Computed longitudinal speed of sound, shear modulus and elastic constant C44 for crystals of space group R3m

Runs in MACE with MACE-MPA-0 gave the longitudinal speed of sound, shear modulus and elastic constant C44 of the 16 crystals of space group R3m listed in the table.

| crystal | longitudinal speed of sound (km/s) | shear modulus (GPa) | C44 (GPa) |
|---|---|---|---|
| TiCrC | 6.4 | 54.58 | 42.4 |
| MgGa4CdO8 | 6.4 | 55.95 | 48.8 |
| Ni2MoSi3 | 6.3 | 48.42 | 79.6 |
| Co3NiRu3 | 6.3 | 130.40 | 112.5 |
| MgZnS2 | 5.7 | 23.84 | 19.4 |
| Zn4CuO5 | 5.6 | 33.06 | 26.1 |
| HfTiWC2 | 5.6 | 95.90 | 63.3 |
| Zn4CdO5 | 5.3 | 33.69 | 26.6 |
| Zn2CdCu2O5 | 5.0 | 24.49 | 18.3 |
| MgCd4O5 | 4.6 | 20.73 | 16.2 |
| RbScPBr | 4.1 | 16.37 | 16.4 |
| CuGeAsSe | 4.0 | 21.20 | 19.8 |
| AlGaIn2Sb4 | 3.7 | 20.44 | 17.4 |
| Hg5Se2S3 | 2.9 | 13.49 | 11.5 |
| DyTlTeSe | 2.8 | 19.69 | 20.3 |
| GaBiSbAs | 2.7 | 13.38 | 22.7 |

In most cases, a crystal with a higher longitudinal speed of sound also showed a higher shear modulus. One case ran the other way: Ni2MoSi3, with the higher longitudinal speed of sound (6.3 km/s against 5.6 km/s for HfTiWC2), had a shear modulus of 48.42 GPa, lower than the 95.90 GPa of HfTiWC2. For MgZnS2 and Zn4CdO5 the tendency did not hold either. The longitudinal speed of sound was 5.7 km/s for MgZnS2 and 5.3 km/s for Zn4CdO5, so the longitudinal speed of sound of MgZnS2 was higher. The shear modulus was 23.84 GPa for MgZnS2 and 33.69 GPa for Zn4CdO5, so the shear modulus of MgZnS2 was lower. The highest shear modulus in the table was found for Co3NiRu3, at 130.40 GPa. The lowest shear modulus was that of GaBiSbAs, at 13.38 GPa. The shear modulus of MgGa4CdO8 (55.95 GPa) differed clearly from that of Co3NiRu3 (130.40 GPa), even though their longitudinal speed of sound was nearly equal (6.4 km/s and 6.3 km/s).